### Calculated effective electron mass and mean nearest-neighbour distance of crystals that contain sodium

This page collects calculated effective electron mass and mean nearest-neighbour distance for 9 crystals that contain sodium. The calculations used SCAN as implemented in VASP 6.6.1.

| crystal | structure | electron mass (mₑ) | mean nearest-neighbour distance (Å) |
|---|---|---|---|
| NaNO3 | R-3c | 2.5 | 1.4764 |
| NaAsCO | R3m | 0.6 | 1.7594 |
| NaGeNO | R3m | 0.3 | 1.8507 |
| Na2TeO3 | P-3 | 1.1 | 2.0538 |
| Na2BiSbO6 | R3 | 0.4 | 2.0744 |
| NaLiO | P6_3/mmc | 0.4 | 2.0998 |
| Na2Be2SbAs | P-6m2 | 0.5 | 2.5957 |
| NaAlTe2 | I4/mcm | 0.3 | 2.8373 |
| KNa3Te2 | P-4m2 | 0.3 | 3.2172 |

KNa3Te2 has the largest mean nearest-neighbour distance, at 3.2172 Å. NaNO3 has the smallest, at 1.4764 Å. Sorting by mean nearest-neighbour distance roughly reverses the order by effective electron mass: a larger mean nearest-neighbour distance mostly goes with a smaller effective electron mass. Compare Na2Be2SbAs and NaGeNO: the mean nearest-neighbour distance of Na2Be2SbAs is larger (2.5957 Å against 1.8507 Å), while its effective electron mass of 0.5 mₑ is larger than the 0.3 mₑ of NaGeNO.